I calculated the distance to the site's neighbours and change in volume per atom of 6 point defects in crystals that contain aluminium with r2SCAN+rVV10. The program used was the unnamed code. The results are collected in the table.

| crystal | crystal structure | defect | mean distance to neighbours (Å) | change in volume (%) |
|---|---|---|---|---|
| AlCo2Si2 | P-3m1 | Ga-doped, cell of 45 atoms | 2.5776 | 0.591 |
| Mg2AlAgS4 | I-42m | Ca-doped, cell of 64 atoms | 2.6584 | 0.989 |
| TiAl | P4/mmm | Ge-doped, cell of 32 atoms | 2.8144 | -0.439 |
| AlPd | CsCl type | Pt-doped, cell of 32 atoms | 2.6355 | 0.075 |
| Al2AsP | Pm | Bi-doped, cell of 48 atoms | 2.6260 | 1.402 |
| AlGa7N8 | P3m1 | 14.3% Mg | 2.0472 | 1.859 |

Crystals with a larger change in volume per atom tend to have a smaller distance to the site's neighbours. This is a general trend and not a strict rule. The trend does not hold for Ca-doped Mg2AlAgS4 and Ga-doped AlCo2Si2. Ca-doped Mg2AlAgS4 has a change in volume per atom of 0.989 %, while Ga-doped AlCo2Si2 has 0.591 %. However, Ca-doped Mg2AlAgS4 has a distance to the site's neighbours of 2.6584 Å, which is larger than the 2.5776 Å of Ga-doped AlCo2Si2. Ge-doped TiAl has a distance to the site's neighbours of 2.8144 Å. This is the largest distance to the site's neighbours in the table. AlGa7N8 with 14.3% Mg has the smallest distance to the site's neighbours, at 2.0472 Å.